**Outward shift of the neighbours and defect formation energy of point defects in crystals that contain antimony**

For 8 point defects in crystals that contain antimony, the outward shift of the neighbours and defect formation energy were obtained from PET-OMat-S+D3(BJ) calculations in UPET 0.3.1 and are collected in the following table.

| crystal | crystal structure | defect | mean outward shift of neighbours (Å) | defect formation energy (eV) |
|---|---|---|---|---|
| AlInSbAs | Pmm2 | Sb-on-Al antisite, cell of 32 atoms | 0.243 | 1.53 |
| Bi2Sb2Te5Se | R3m | Se-on-Bi antisite (site 2 of 2), cell of 30 atoms | -0.142 | 1.35 |
| Sb2TeSeS | R3m | Te-on-S antisite, cell of 35 atoms | 0.154 | 0.76 |
| BiSb3Te5S | Cm | Te vacancy (site 3 of 5), cell of 29 atoms | -0.151 | 1.32 |
| AlInBiSb | R3m | In-on-Sb antisite, cell of 28 atoms | -0.024 | 1.46 |
| Bi2SbTe3 | P3m1 | Te vacancy (site 3 of 6), cell of 35 atoms | -0.133 | 1.55 |
| Al2GaSb2As | Imm2 | Ga-on-Sb antisite, cell of 30 atoms | -0.144 | 1.70 |
| BiSb3Te3Se3 | R3m | Sb vacancy (site 2 of 3), cell of 29 atoms | -0.093 | 1.66 |

Of all entries, the Sb-on-Al antisite in AlInSbAs shows the largest outward shift of the neighbours (0.243 Å) and the Te vacancy in BiSb3Te5S the smallest (-0.151 Å). No clear relation between the outward shift of the neighbours and the defect formation energy is apparent in this table. Neutral defects are assumed throughout, and the pure elements serve as the reservoir with which atoms are exchanged.